The table below collects the band gaps for 13 crystals that contain selenium, computed with mBJ in VASP. One thing to keep in mind is that the structures were relaxed beforehand with a different method, r2SCAN. The mean atomic mass column isn't a calculated result, since it simply follows from the formula.

| crystal | structure | band gap (eV) | mean atomic mass (u) |
|---|---|---|---|
| K6ZnSe4 | P6_3mc | 3.93 | 56 |
| ZnHgSeS | P3m1 | 1.43 | 94 |
| ZnPbSe2 | Pmn2_1 | 1.89 | 108 |
| Mg2PbTe2Se | Imm2 | 1.99 | 98 |
| Sn3Pb5Se8 | P2/m | 0.34 | 126 |
| LaTlSe2 | R-3m | 1.99 | 125 |
| Pb8Se5S3 | C2/m | 1.02 | 134 |
| MgZnHg6Se2S6 | Cm | 1.17 | 103 |
| MgCdSe2 | R3m | 2.55 | 74 |
| Sc2GeTe3Se | Imm2 | 0.45 | 89 |
| Zn5SeS4 | Imm2 | 3.34 | 53 |
| Zn3SeS2 | R3 | 3.33 | 57 |
| Na3SbSeS3 | R3m | 2.65 | 46 |

If we look down the band gap column, K6ZnSe4 has the largest band gap, 3.93 eV, while Sn3Pb5Se8 has the smallest band gap, 0.34 eV. Broadly, crystals with a larger band gap have a lower mean atomic mass, though not every pair follows this. One exception is LaTlSe2 against Sc2GeTe3Se: LaTlSe2 has the larger band gap (1.99 eV against 0.45 eV), yet its mean atomic mass is higher, 125 u against 89 u. Split the table into the 4 crystals that contain lead and the others, and the mean band gap is 1.31 eV for the first group and 2.32 eV for the second. Some of these crystals exist only on paper, and calculations of this kind cannot tell whether all of them can be made.